For 13 crystals of space group R3m, the table reports the mean nearest-neighbour distances. These are calculated values: LAMMPS was used with Stillinger-Weber throughout. The column with the mean atomic mass is derived from the formula of each crystal rather than calculated.

```
crystal        mean nearest-neighbour distance (Å)  mean atomic mass (u)
Zn4HgSeS4                                   2.3753                    67
Zn4Se3S                                     2.4141                    66
Zn5Te2SeS2                                  2.4522                    73
Cd2Hg5S7                                    2.5321                   104
ZnHg4Se5                                    2.5719                   126
Cd2Hg5Se7                                   2.6276                   127
CdHg4Se5                                    2.6295                   131
Cd4Hg4Te3Se4S                               2.6334                   124
Cd5Te2Se2S                                  2.6388                   101
ZnHg7Te5Se3                                 2.6826                   147
ZnCd4Te4Se                                  2.6963                   110
CdHg3Te3Se                                  2.7058                   147
Cd2Hg5Te7                                   2.7985                   151
```

There is a tendency, with some exceptions, for the mean nearest-neighbour distance to be larger in crystals where the mean atomic mass is higher. ZnHg4Se5 and Cd5Te2Se2S go against this tendency. The mean atomic mass of ZnHg4Se5 (126 u) is higher than that of Cd5Te2Se2S (101 u), yet its mean nearest-neighbour distance (2.5719 Å) is smaller than the mean nearest-neighbour distance of Cd5Te2Se2S (2.6388 Å). Cd2Hg5Te7 has the largest mean nearest-neighbour distance in this set, 2.7985 Å, while Zn4HgSeS4 has the smallest, 2.3753 Å. Consider Cd2Hg5S7 2.5321 Å, Cd2Hg5Se7 2.6276 Å, Cd2Hg5Te7 2.7985 Å. Here a single element moves down its group, and the mean nearest-neighbour distance goes up with every step.